## Computed density and mean nearest-neighbour distance of elemental crystals

We computed density and mean nearest-neighbour distance with optB88-vdW in VASP for 13 elemental crystals, and the table gives the results.

| crystal | structure | density (g/cm³) | mean nearest-neighbour distance (Å) |
|---|---|---|---|
| Pd | hcp | 11.528 | 2.76 |
| Mo | hcp | 9.888 | 2.76 |
| Sn | Pm-3m | 6.695 | 3.08 |
| In | I4/mmm | 6.891 | 3.31 |
| In | Cmcm | 6.859 | 3.34 |
| Ge | P4_32_12 | 5.473 | 2.55 |
| Th | fcc | 11.980 | 3.57 |
| C | R-3m | 2.221 | 1.42 |
| Lu | hcp | 10.348 | 3.36 |
| Si | P6_3/mmc | 2.282 | 2.36 |
| Zr | hcp | 6.555 | 3.18 |
| Sn | Fmmm | 6.992 | 3.31 |
| Be | hcp | 1.885 | 2.21 |

For the mean nearest-neighbour distance, the extremes are Th (3.57 Å) and C (1.42 Å). The density and the mean nearest-neighbour distance move in the same direction for most of these crystals, with a higher density generally meaning a larger mean nearest-neighbour distance. The tendency does not hold for Pd and In (Cmcm). The density is 11.528 g/cm³ for Pd and 6.859 g/cm³ for In (Cmcm), while the mean nearest-neighbour distance is 2.76 Å and 3.34 Å respectively, so the mean nearest-neighbour distance of Pd is smaller.